Computed outward shift of the neighbours and maximum shift of a host atom, point defects in crystals that contain gallium

Calculated outward shift of the neighbours and maximum shift of a host atom for 16 point defects in crystals that contain gallium are tabulated here. Method: SevenNet-0, program: SevenNet.

```json
[
  {"crystal": "Al2GaAs2P", "crystal structure": "P3m1", "defect": "Al-on-P antisite, cell of 24 atoms", "mean outward shift of neighbours (Å)": 0.2, "max. shift of a host atom (Å)": 0.17},
  {"crystal": "GaInAs2", "crystal structure": "P-4m2", "defect": "In-on-Ga antisite, cell of 32 atoms", "mean outward shift of neighbours (Å)": 0.1, "max. shift of a host atom (Å)": 0.14},
  {"crystal": "AlGa2In2P5", "crystal structure": "R3m", "defect": "In-on-Ga antisite (site 1 of 2), cell of 30 atoms", "mean outward shift of neighbours (Å)": 0.1, "max. shift of a host atom (Å)": 0.14},
  {"crystal": "Mg2Ga3InO8", "crystal structure": "R-3m", "defect": "Mg vacancy, cell of 27 atoms", "mean outward shift of neighbours (Å)": 0.1, "max. shift of a host atom (Å)": 0.19},
  {"crystal": "ScAl2Ga3N6", "crystal structure": "Cm", "defect": "N vacancy (site 1 of 6), cell of 35 atoms", "mean outward shift of neighbours (Å)": 0.1, "max. shift of a host atom (Å)": 0.40},
  {"crystal": "YAl2GaN4", "crystal structure": "P-42m", "defect": "Y vacancy, cell of 31 atoms", "mean outward shift of neighbours (Å)": 0.0, "max. shift of a host atom (Å)": 0.07},
  {"crystal": "Mg2Ga3Ru", "crystal structure": "R-3m", "defect": "Mg vacancy, cell of 23 atoms", "mean outward shift of neighbours (Å)": 0.0, "max. shift of a host atom (Å)": 0.18},
  {"crystal": "Ga3Co2Ir", "crystal structure": "P4/mmm", "defect": "Ir vacancy, cell of 23 atoms", "mean outward shift of neighbours (Å)": 0.0, "max. shift of a host atom (Å)": 0.09},
  {"crystal": "LuGaFeO4", "crystal structure": "R3m", "defect": "Ga-on-Lu antisite, cell of 28 atoms", "mean outward shift of neighbours (Å)": -0.1, "max. shift of a host atom (Å)": 0.17},
  {"crystal": "Ga2In2AsN3", "crystal structure": "Pm", "defect": "As vacancy, cell of 31 atoms", "mean outward shift of neighbours (Å)": -0.3, "max. shift of a host atom (Å)": 0.47},
  {"crystal": "AlGa2Bi3", "crystal structure": "P3m1", "defect": "Al vacancy, cell of 23 atoms", "mean outward shift of neighbours (Å)": -0.3, "max. shift of a host atom (Å)": 0.42},
  {"crystal": "GaIn3As3P", "crystal structure": "Pm", "defect": "As vacancy (site 2 of 3), cell of 31 atoms", "mean outward shift of neighbours (Å)": -0.3, "max. shift of a host atom (Å)": 0.56},
  {"crystal": "Ga4SbAs2P", "crystal structure": "Pm", "defect": "Ga vacancy (next to 3 As and 1 Sb), −2.4% biaxial strain in the (001) plane, cell of 31 atoms", "mean outward shift of neighbours (Å)": -0.3, "max. shift of a host atom (Å)": 0.38},
  {"crystal": "AlGa4In2P7", "crystal structure": "Imm2", "defect": "Ga vacancy (site 1 of 4), cell of 27 atoms", "mean outward shift of neighbours (Å)": -0.4, "max. shift of a host atom (Å)": 0.42},
  {"crystal": "Ga2NiS4", "crystal structure": "–", "defect": "S vacancy (3-fold site), sheet, cell of 27 atoms", "mean outward shift of neighbours (Å)": -0.4, "max. shift of a host atom (Å)": 0.42},
  {"crystal": "Al8GaInAs10", "crystal structure": "Cm", "defect": "As vacancy (site 8 of 10), cell of 39 atoms", "mean outward shift of neighbours (Å)": -0.4, "max. shift of a host atom (Å)": 0.62}
]
```

The maximum shift of a host atom is largest for the As vacancy in Al8GaInAs10 and smallest for the Y vacancy in YAl2GaN4, at 0.62 Å and 0.07 Å. The maximum shift of a host atom tends to fall as the outward shift of the neighbours rises, with some exceptions. Not every pair follows this. For the Al-on-P antisite in Al2GaAs2P the outward shift of the neighbours is 0.2 Å, for the Y vacancy in YAl2GaN4 it is 0.0 Å, yet the maximum shift of a host atom of the Al-on-P antisite in Al2GaAs2P, at 0.17 Å, is larger than the 0.07 Å of the Y vacancy in YAl2GaN4.